## Calculated maximum atomic spin moment and gap between filled and empty levels of point defects in crystals that contain silicon

The table below lists the calculated maximum atomic spin moment and gap between filled and empty levels of 12 point defects in crystals that contain silicon. All values were obtained with PBE in VASP. The crystal structures used here had been relaxed beforehand with a different method, PBEsol.

| crystal | crystal structure | defect | max. spin moment of an atom (μB) | gap between filled and empty levels (eV) |
|---|---|---|---|---|
| Si3GeO8 | C2 | Si vacancy (site 2 of 2), cell of 23 atoms | 0.796 | 1.12 |
| SnSiO4 | Cmmm | N-doped, cell of 24 atoms | 0.507 | 0.55 |
| Si3Ge3N8 | R3 | Si vacancy, cell of 27 atoms | 0.492 | 0.03 |
| Si5GeN8 | R-3m | N interstitial, cell of 29 atoms | 0.449 | 0.55 |
| TiSiO4 | P2 | Nb-doped, cell of 36 atoms | 0.444 | 0.20 |
| Cs2SiAs2 | Ibam | 12.5% Sn | 0.337 | 0.06 |
| ZrHfSi2O8 | I-4m2 | Zr vacancy, cell of 47 atoms | 0.266 | 0.00 |
| Si2GeO6 | C2 | Li interstitial, cell of 37 atoms | 0.263 | 0.00 |
| SiGeN2O | P2_1 | 25% B | 0.226 | 0.00 |
| Si2SnO6 | C2 | In-doped, cell of 36 atoms | 0.126 | 0.00 |
| Zn2SiO4 | I-42d | In-doped, cell of 28 atoms | 0.118 | 0.00 |
| Si3Ge7 | R3m | Ge vacancy (site 1 of 7), cell of 29 atoms | 0.017 | 0.00 |

In general, the gap between filled and empty levels is larger where the maximum atomic spin moment is larger, although the trend is not strict. The trend does not hold for the Si vacancy in Si3Ge3N8 and Nb-doped TiSiO4. Although the maximum atomic spin moment of the Si vacancy in Si3Ge3N8, 0.492 μB, is larger than that of Nb-doped TiSiO4, 0.444 μB, its gap between filled and empty levels is smaller, at 0.03 eV against 0.20 eV. The largest maximum atomic spin moment in the table belongs to the Si vacancy in Si3GeO8 (0.796 μB), and the smallest belongs to the Ge vacancy in Si3Ge7 (0.017 μB).